Given below are maximum zone-centre phonon frequency without LO shift, minimum optical phonon frequency and Debye temperature of 15 crystals of space group Cmmm, as calculated with MACE-MPA-0 using MACE 0.3.16. The mean atomic mass is not a calculated result. It follows from the formula.

| crystal | max. phonon at Γ, no LO shift (cm⁻¹) | min. optical phonon at Γ (cm⁻¹) | elastic Debye temperature (K) | mean atomic mass (u) |
|---|---|---|---|---|
| NaLiNb2O6 | 854.9 | -233.6 | 663 | 31 |
| NbFeO4 | 740.8 | -105.0 | 605 | 35 |
| NbGeO4 | 609.1 | 120.0 | 601 | 38 |
| MoTe2O9 | 819.9 | -265.6 | 597 | 41 |
| CoNi3 | 283.4 | 127.5 | 515 | 59 |
| Co2NiRu | 222.6 | 80.0 | 511 | 69 |
| HfCr3N4 | 526.1 | 79.1 | 477 | 49 |
| Co2NiPd | 259.5 | 60.0 | 476 | 71 |
| ErNbO4 | 742.7 | -202.9 | 475 | 54 |
| WMo | 229.2 | 155.8 | 400 | 140 |
| Fe3Ni2Pt | 239.3 | 120.7 | 381 | 80 |
| NbW3 | 219.4 | 88.7 | 364 | 161 |
| TaCo2Mo | 205.9 | 47.3 | 356 | 99 |
| MnFePdPt | 234.9 | 73.1 | 316 | 103 |
| Fe2Co3Pt | 242.8 | -33.4 | 315 | 81 |

The highest Debye temperature is found for NaLiNb2O6 (663 K), the lowest for Fe2Co3Pt (315 K). A tendency is seen: as the mean atomic mass rises, the Debye temperature mostly falls. Against this trend, the Debye temperature of WMo (400 K) is higher than that of Fe2Co3Pt (315 K), even though the mean atomic mass of WMo (140 u) is higher than that of Fe2Co3Pt (81 u).

Any frequency given as negative is imaginary. The presence of such a mode indicates that the structure is unstable in this form.